Listed here are change in volume per atom, distance to the site's neighbours and density of states near the Fermi level for 17 point defects in crystals that contain indium. They were obtained from calculations with the unnamed plane-wave code at the PBEsol level.

```
crystal,crystal structure,defect,change in volume (%),mean distance to neighbours (Å),DOS within 0.4 eV of the Fermi level (states/eV per atom)
Ti3In,P6_3/mmc,"Ga-doped, cell of 24 atoms",-1.566,2.85,1.22
InNi3,Cu3Au type,"Mn-doped, cell of 32 atoms",-1.834,2.51,1.14
InMo6As,Pm-3,"Ga-doped, cell of 32 atoms",-1.139,2.74,0.52
InPd3,I4/mmm,"Au-doped, cell of 32 atoms",0.518,2.83,0.51
Sr2InPd2,C2/c,"Sn-doped, cell of 30 atoms",-0.067,2.73,0.47
Zr3InN2,P6_3/mmc,"P-doped, cell of 36 atoms",2.541,2.46,0.45
InPd,CsCl type,"Fe-doped, cell of 32 atoms",-1.344,2.74,0.42
GaIn3Te4,P-1,"Cd-doped, cell of 32 atoms",-0.552,3.02,0.39
InAgSe2,R-3m,"Hg-doped, cell of 28 atoms",-0.242,2.85,0.38
GaIn3Sb2As2,Pm,"Se-doped, cell of 32 atoms",0.419,2.88,0.38
In2Pt,antifluorite,12.5% Sn,3.260,2.96,0.37
In4Ag3,Amm2,25% Cd,-2.541,3.06,0.32
In2CuAu3,P4mm,"Ag-doped, cell of 24 atoms",0.030,2.85,0.31
Sc5InSbN5,P3m1,"Mg-doped, cell of 36 atoms",0.116,2.11,0.17
Ga6InSb5As2,R3m,20% Se,-0.955,2.55,0.13
In3AsPN,P3m1,"Ge-doped, cell of 54 atoms",-0.109,2.57,0.12
Ga4In2Sb3P3,Pmm2,"Mg-doped, cell of 24 atoms",-0.022,2.71,0.12
```

A mean density of states near the Fermi level of 0.20 states/eV per atom is found for the 4 crystals that contain antimony, and one of 0.51 states/eV per atom for the rest. Within this set, the change in volume per atom does not follow the density of states near the Fermi level in any evident way.